**Crystals that contain cobalt: Debye temperature and Young's modulus**

Below are calculated values of Debye temperature and Young's modulus for 7 crystals that contain cobalt. The calculations used optB88-vdW in SIESTA. Mean atomic masses are taken from the formulas.

```
crystal             mean atomic mass (u)  elastic Debye temperature (K)  Young's modulus (GPa)
CoPt3 (Cu3Au type)                 161.0                            289                 217.63
TiCo2Sn (Heusler)                   71.1                            409                 193.90
CoIr (P4/mmm)                      125.6                            436                 391.67
TiMnCo2 (Heusler)                   55.2                            457                 195.63
FeCo (CsCl type)                    57.4                            458                 208.91
Al3Co (Cu3Au type)                  35.0                            502                 144.15
CoSi2 (fluorite)                    38.4                            506                 164.92
```

In this table, the Debye temperature tends to be lower where the mean atomic mass is higher. CoIr has a higher mean atomic mass than TiCo2Sn, at 125.6 u against 71.1 u. Yet its Debye temperature is higher, at 436 K against 409 K. The Debye temperature is highest for CoSi2, with 506 K. It is lowest for CoPt3, with 289 K.